Calculations with PET-OMAD-S in UPET 0.3.1 were carried out for 18 crystals that contain germanium, and the resulting elastic constant C12 and Poisson's ratio are collected in the table.

| crystal | structure | C12 (GPa) | Poisson's ratio |
|---|---|---|---|
| CsGeI3 | R3m | 8.18 | 0.2541 |
| Ca2Ge | antifluorite | 15.57 | 0.2646 |
| SiGe9 | I-4m2 | 26.42 | 0.2451 |
| SiGe4Sn | I-4m2 | 27.80 | 0.2763 |
| SrLi2GeS4 | I-42m | 28.44 | 0.2837 |
| Ge2SnPb2C | I-4m2 | 30.88 | 0.3222 |
| GeSn2S3 | P-3m1 | 32.36 | 0.3005 |
| BaGeF6 | R-3m | 38.28 | 0.3005 |
| Ga13Ge2 | R-3m | 44.85 | 0.3127 |
| Cd2SiGeAs4 | I-4 | 49.89 | 0.2980 |
| Si5Ge4C | R3m | 55.36 | 0.2658 |
| Ge3Te2S | I4/mmm | 58.01 | 0.2411 |
| SiGe3C2 | P6_3/mmc | 60.42 | 0.2552 |
| HfNiGe | half-Heusler | 96.29 | 0.2860 |
| MgIn2GeN4 | I-4 | 118.23 | 0.3007 |
| Si2Ge3SnN8 | R-3m | 124.10 | 0.2067 |
| Zn4Si3GeN8 | P-4 | 144.71 | 0.2652 |
| V2Ru3Ge2 | R3m | 160.28 | 0.3192 |

No clear relation between Poisson's ratio and elastic constant C12 is seen in this table. In terms of Poisson's ratio, Ge2SnPb2C comes out on top with 0.3222, and Si2Ge3SnN8 at the bottom with 0.2067. Averaged over the 7 crystals that contain silicon, the Poisson's ratio comes to 0.2589, while the other crystals give a mean of 0.2896.